### Lattice parameter a and bulk modulus of crystals with the half-Heusler structure that contain silicon

The following table gives calculated lattice parameter a and bulk modulus for 10 crystals with the half-Heusler structure that contain silicon. The calculations used SevenNet-l3i5 and were carried out in SevenNet.

```
crystal   a (Å)  bulk modulus (GPa)
VNiSi    5.4742               265.4
VCoSi    5.4477               221.9
HfCoSi   5.7925               131.8
TaCoSi   5.6586               173.3
TiNiSi   5.5585               188.6
RuMoSi   5.7789               205.4
NbCoSi   5.6648               180.7
HfRuSi   6.0264               111.9
CoPtSi   5.5241               190.4
PdPtSi   5.7311               205.7
```

The bulk modulus spans a range from 111.9 GPa for HfRuSi up to 265.4 GPa for VNiSi. Sorting by bulk modulus and by lattice parameter a gives broadly opposite orders, since crystals with a higher bulk modulus tend to have a smaller lattice parameter a. RuMoSi and TaCoSi go against this tendency. The bulk modulus of RuMoSi (205.4 GPa) is higher than that of TaCoSi (173.3 GPa), yet its lattice parameter a (5.7789 Å) is larger than the lattice parameter a of TaCoSi (5.6586 Å). PdPtSi and TiNiSi are a further exception. The bulk modulus is higher for PdPtSi (205.7 GPa) than for TiNiSi (188.6 GPa), but the lattice parameter a does not follow, since 5.7311 Å for PdPtSi is larger than 5.5585 Å for TiNiSi.